**Selenium vacancies in crystals that contain selenium: outward shift of the neighbours and defect formation energy**

We calculated the outward shift of the neighbours and defect formation energy of 14 selenium vacancies in crystals that contain selenium with PET-OMAD-S, using UPET. The results are summarized in the table.

```
crystal     crystal structure                                                       defect  mean outward shift of neighbours (Å)  defect formation energy (eV)
Sn2SeS3                     –                          Se vacancy, sheet, cell of 35 atoms                                 0.083                         1.435
Mo5Te2Se8                   –            Se vacancy (site 7 of 8), sheet, cell of 29 atoms                                 0.028                         2.857
Ga2Cu2Se3S                 C2                   Se vacancy (site 1 of 2), cell of 31 atoms                                 0.020                         2.382
Pb2TeSe                  P4mm                                 Se vacancy, cell of 31 atoms                                -0.002                         2.138
SnPb6Se7               I4/mmm                   Se vacancy (site 2 of 4), cell of 27 atoms                                -0.043                         1.912
Sb4Te3Se3                  Cm                   Se vacancy (site 3 of 3), cell of 29 atoms                                -0.049                         1.670
BiSbTeSe2                   –  Se vacancy (next to 2 Bi and 1 Sb), sheet, cell of 19 atoms                                -0.068                         1.306
Pb4Te3Se                 R-3m                                 Se vacancy, cell of 31 atoms                                -0.081                         1.986
AgSnSe2                  R-3m                                 Se vacancy, cell of 27 atoms                                -0.088                         1.543
Ta4GaSe8                F-43m                   Se vacancy (3-fold site), cell of 25 atoms                                -0.089                         3.499
SnPb2Se3                 P2/m                   Se vacancy (site 2 of 4), cell of 23 atoms                                -0.130                         2.032
Mg4TeSe3                 P3m1                   Se vacancy (site 2 of 3), cell of 31 atoms                                -0.232                         3.884
CdHgSeS                   R3m                                 Se vacancy, cell of 27 atoms                                -0.379                         1.409
LiLu4AlSe8              F-43m                  Se vacancy (next to 1 Al), cell of 27 atoms                                -0.467                         3.268
```

At 0.083 Å, the outward shift of the neighbours of the Se vacancy in Sn2SeS3 is the largest in the set. At the other end is the Se vacancy in LiLu4AlSe8, with -0.467 Å. In this table, the defect formation energy and the outward shift of the neighbours show no clear relation to each other. The defects here carry no charge, and the energies assume exchange of atoms with the pure elements.